Logged here are 13 point defects in crystals that contain aluminium with their maximum shift of a host atom, outward shift of the neighbours and defect formation energy, computed at the SevenNet-l3i5 level using SevenNet 0.13.0.

```
crystal    crystal structure                                                                       defect  max. shift of a host atom (Å)  mean outward shift of neighbours (Å)  defect formation energy (eV)
MgAlInO4                 R3m                                          In-on-Al antisite, cell of 28 atoms                           0.20                                 0.186                         4.183
YSc2AlN4                C2/m                                                 Sc vacancy, cell of 31 atoms                           0.31                                 0.205                         7.171
GaAlN2                  P3m1                                   Ga vacancy (site 3 of 3), cell of 47 atoms                           0.21                                 0.200                         6.988
Al7Cu                   P2/m                            Cu-on-Al antisite (site 5 of 5), cell of 32 atoms                           0.12                                -0.025                        -0.381
TiAlCo4                F-43m                                                 Al vacancy, cell of 23 atoms                           0.05                                 0.004                         2.984
InAlN2                 I-42d                                          Al-on-In antisite, cell of 32 atoms                           0.19                                -0.193                        -2.447
Al4AsP3                I-42m  P-on-As antisite, −0.5% biaxial strain in the (001) plane, cell of 40 atoms                           0.08                                -0.080                        -0.291
AlIn5N6                 P3m1                                   In vacancy (site 3 of 5), cell of 35 atoms                           0.28                                 0.266                         5.983
AlRu               CsCl type                                          Ru-on-Al antisite, cell of 32 atoms                           0.02                                 0.016                         1.038
AlGa2As2P                 Pm                            As-on-Ga antisite (site 3 of 4), cell of 24 atoms                           0.12                                 0.062                         1.299
Al5Co                   P2/m   Al-on-Co antisite, +2% biaxial strain in the (001) plane, cell of 24 atoms                           0.29                                 0.124                         0.631
AlCu3                 P2_1/m                         Cu vacancy (next to 5 Al and 7 Cu), cell of 31 atoms                           0.11                                -0.018                         1.072
InAlSb2                  R3m                                                 Al vacancy, cell of 27 atoms                           0.39                                -0.201                         1.085
```

Of the crystals listed, the In vacancy in AlIn5N6 has the largest outward shift of the neighbours, at 0.266 Å, whilst the Al vacancy in InAlSb2 has the smallest, at -0.201 Å. Taken across the table, the crystals with the higher defect formation energy mostly show the larger outward shift of the neighbours too. The Al vacancy in TiAlCo4 goes against this: its defect formation energy is higher than that of the Al-on-Co antisite in Al5Co (2.984 eV against 0.631 eV), yet its outward shift of the neighbours is smaller (0.004 Å against 0.124 Å).

For the defect energies, atoms are exchanged with the pure elements, and the defects carry no charge.